For 8 crystals that contain arsenic, the effective hole mass, mean nearest-neighbour distance and effective electron mass were calculated with LDA using GPAW, and the results are given in the following table.

| crystal | hole mass (mₑ) | mean nearest-neighbour distance (Å) | electron mass (mₑ) |
|---|---|---|---|
| SbAsO4 (I4_1/a) | 0.995 | 1.8198 | 0.62 |
| BaMg2BiAs (C2/m) | 0.174 | 2.8618 | 0.34 |
| Al2GaAs2P (I-4m2) | 0.221 | 2.4017 | 0.33 |
| Al2AsP (P3m1) | 0.332 | 2.3792 | 0.31 |
| Li2Zn2AsP (P-4m2) | 0.186 | 2.4548 | 0.29 |
| GaBAsN (P-6m2) | 0.195 | 1.8956 | 0.29 |
| Al2InSb2As (Imm2) | 0.125 | 2.5843 | 0.07 |
| AlGa2InAs4 (P-4m2) | 0.080 | 2.4637 | 0.03 |

The mean nearest-neighbour distance ranged from 1.8198 Å for SbAsO4 to 2.8618 Å for BaMg2BiAs. A smaller mean nearest-neighbour distance was usually found in the crystals whose effective hole mass was larger. One exception was BaMg2BiAs, whose effective hole mass of 0.174 mₑ was larger than the 0.080 mₑ of AlGa2InAs4, while its mean nearest-neighbour distance, 2.8618 Å, was larger than that of AlGa2InAs4, 2.4637 Å.